Crystals that contain manganese, calculated mean nearest-neighbour distance, Fermi velocity and maximum atomic spin moment

This table gives 16 crystals that contain manganese with their mean nearest-neighbour distance, Fermi velocity and maximum atomic spin moment, calculated in VASP 6.6.1 with PBE.

<table>
<tr><th>crystal</th><th>mean nearest-neighbour distance (Å)</th><th>mean Fermi velocity (×10⁵ m/s)</th><th>max. spin moment of an atom (μB)</th></tr>
<tr><td>MnCoO2 (R-3m)</td><td>2.159</td><td>0.923</td><td>4.235</td></tr>
<tr><td>Mn2TeSe (P3m1)</td><td>2.611</td><td>1.478</td><td>4.388</td></tr>
<tr><td>MnMoN2 (P-6m2)</td><td>2.127</td><td>1.706</td><td>2.798</td></tr>
<tr><td>MnCo3 (C2/m)</td><td>2.465</td><td>1.919</td><td>1.859</td></tr>
<tr><td>Mn2BrN (R-3m)</td><td>2.253</td><td>2.532</td><td>2.713</td></tr>
<tr><td>MnFe3 (P2/m)</td><td>2.425</td><td>2.648</td><td>2.179</td></tr>
<tr><td>MnFeSe2 (P-3m1)</td><td>2.522</td><td>2.764</td><td>3.820</td></tr>
<tr><td>MnAlNiSn (F-43m)</td><td>2.733</td><td>3.047</td><td>3.349</td></tr>
<tr><td>Mn2AsP (P-6m2)</td><td>2.409</td><td>3.144</td><td>2.537</td></tr>
<tr><td>MnSi (P6_3/mmc)</td><td>2.310</td><td>3.425</td><td>2.574</td></tr>
<tr><td>MnAlNiAg (P4mm)</td><td>2.569</td><td>3.818</td><td>3.080</td></tr>
<tr><td>Mn2TeS (R-3m)</td><td>2.611</td><td>4.044</td><td>3.938</td></tr>
<tr><td>MnNiTe2 (P-3m1)</td><td>2.725</td><td>4.511</td><td>3.605</td></tr>
<tr><td>MnCrBi2 (P-3m1)</td><td>2.873</td><td>5.146</td><td>3.664</td></tr>
<tr><td>MnSe (rock salt)</td><td>2.692</td><td>5.172</td><td>4.189</td></tr>
<tr><td>MnPd2Sb (Heusler)</td><td>2.802</td><td>5.556</td><td>3.989</td></tr>
</table>

Crystals with a higher Fermi velocity mostly have a larger mean nearest-neighbour distance, with some exceptions. Compare MnSi and Mn2TeSe. MnSi has a higher Fermi velocity (3.425 ×10⁵ m/s vs 1.478 ×10⁵ m/s), but its mean nearest-neighbour distance is smaller: 2.310 Å vs 2.611 Å. The highest Fermi velocity belongs to MnPd2Sb (5.556 ×10⁵ m/s), the lowest Fermi velocity to MnCoO2 (0.923 ×10⁵ m/s).